## Band gaps of crystals that contain oxygen

Using FLEUR MaX-R8.1 with PBE, we computed the band gaps of 11 crystals that contain oxygen. The table gives the values. We did not relax the structures again. They had been relaxed earlier with PBEsol. The mean atomic mass in the table was taken from the formula, not calculated.

| crystal | structure | band gap (eV) | mean atomic mass (u) |
|---|---|---|---|
| KLaHf2O6 | P4/mmm | 3.5 | 63 |
| ReO3 | ReO3 type | 0.0 | 59 |
| LuGaIn2O6 | R3 | 2.2 | 57 |
| Rb2BiAsO6 | Fm-3m | 0.0 | 55 |
| KTaO3 | cubic perovskite | 2.2 | 54 |
| GaInCdO4 | R3m | 0.8 | 52 |
| AgNbO3 | R-3 | 2.3 | 50 |
| Y2O3 | R-3c | 4.6 | 45 |
| ZrSiO | P4/nmm | 0.0 | 45 |
| Zn2SnO4 | spinel | 0.5 | 45 |
| MgZn3O4 | P-43m | 1.4 | 36 |

The mean atomic mass did not follow the band gap in any clear way here.